Results for crystals of two elements: formation energy, volume per atom and minimum direct gap

Below are the formation energy, volume per atom and minimum direct gap for 10 crystals of two elements. I obtained every value from revPBE calculations run in SIESTA.

<table>
<tr><th>crystal</th><th>formation energy (eV/atom)</th><th>volume per atom (Å³)</th><th>minimum direct gap (eV)</th></tr>
<tr><td>SiSn (wurtzite)</td><td>0.1648</td><td>28.74</td><td>0.15</td></tr>
<tr><td>PbS (P6_3mc)</td><td>-0.5351</td><td>29.34</td><td>1.06</td></tr>
<tr><td>WO3 (P-42_1m)</td><td>-2.1231</td><td>14.48</td><td>1.06</td></tr>
<tr><td>SiO2 (I4_1/amd)</td><td>-2.3148</td><td>8.98</td><td>6.05</td></tr>
<tr><td>Ta2O5 (Pmmn)</td><td>-2.7560</td><td>14.29</td><td>3.05</td></tr>
<tr><td>TiO2 (Pbcn)</td><td>-2.9610</td><td>10.66</td><td>2.62</td></tr>
<tr><td>TiO2 (C2/m)</td><td>-2.9686</td><td>12.41</td><td>2.86</td></tr>
<tr><td>TiO2 (Pnma)</td><td>-2.9714</td><td>17.12</td><td>3.16</td></tr>
<tr><td>HfO2 (P4_2/nmc)</td><td>-3.3303</td><td>11.55</td><td>4.72</td></tr>
<tr><td>HfO2 (Pbcn)</td><td>-3.3950</td><td>12.65</td><td>4.64</td></tr>
</table>

- Broadly, a crystal with a larger minimum direct gap has a smaller volume per atom in these results.
- The trend fails for TiO2 (Pnma) and TiO2 (Pbcn). TiO2 (Pnma) leads in minimum direct gap, 3.16 eV to 2.62 eV, and yet its volume per atom of 17.12 Å³ is larger than the 10.66 Å³ of TiO2 (Pbcn).
- I find the largest volume per atom for PbS, at 29.34 Å³, and the smallest volume per atom for SiO2, at 8.98 Å³.